Calculated values, PET-MAD-S 1.6 in UPET 0.3.1: mean nearest-neighbour distance and density for 12 crystals that contain tin, one row per crystal. I took the mean atomic mass from the formula, not from the calculations.

```
crystal      structure  mean nearest-neighbour distance (Å)  mean atomic mass (u)  density (g/cm³)
TiSi3Sn2O12         P2                                 1.68                 31.20             3.40
Si6GeSn2C7        P3m1                                 1.96                 35.16             4.57
Si11Sn            Pmm2                                 2.37                 35.64             2.79
Si4Ge3Sn            Cm                                 2.41                 56.12             4.09
Zn3Sn2PbP6       P-4m2                                 2.43                 68.88             4.95
ZnSnSeS            R3m                                 2.49                 73.78             4.43
Ge2SnTe2S         P3m1                                 2.79                 91.87             5.57
GeSn              F222                                 2.79                 95.67             6.84
NiAg2Sn          F-43m                                 2.77                 98.29             9.92
HgSn5Se6          C2/m                                 2.97                105.66             6.58
GeSn3            P-4m2                                 2.73                107.19             5.51
SnPbSe2           Pmm2                                 2.96                120.96             6.95
```

The mean nearest-neighbour distance runs from 1.68 Å for TiSi3Sn2O12 up to 2.97 Å for HgSn5Se6. The mean atomic mass and the mean nearest-neighbour distance tend to rise together in this table, although a few rows break the pattern. GeSn3 and Ge2SnTe2S do not fit the trend: mean atomic mass 107.19 u against 91.87 u, yet mean nearest-neighbour distance 2.73 Å against 2.79 Å, so the mean nearest-neighbour distance of GeSn3 is smaller. Some of these crystals exist only on paper, and nothing in these calculations tells me whether they can be made.